**Crystals that contain tin compared by mean nearest-neighbour distance and formation energy**

This memo covers 9 crystals that contain tin. Their mean nearest-neighbour distance and formation energy come from rev-vdW-DF2 calculations run in VASP and are given in the table that follows.

| crystal | structure | mean nearest-neighbour distance (Å) | formation energy (eV/atom) |
|---|---|---|---|
| Ca3SnCl8 | P3m1 | 2.78 | −2.22 |
| HfSn2Se5S | Cm | 2.67 | −0.68 |
| Zr2WSnTe8 | P3m1 | 2.88 | −0.39 |
| GeSnTeS | Pmc2_1 | 2.65 | −0.26 |
| MoSnS4 | P2/m | 2.45 | −0.55 |
| Sn6S | P-31c | 2.87 | −0.08 |
| TiMoSnSe6 | Cm | 2.58 | −0.61 |
| ZrSnSe4 | P2/m | 2.71 | −0.80 |
| NiCuAuSn | Pmn2_1 | 2.68 | −0.07 |

The mean nearest-neighbour distance spans a range from 2.45 Å for MoSnS4 up to 2.88 Å for Zr2WSnTe8. There is no clear connection here between mean nearest-neighbour distance and formation energy.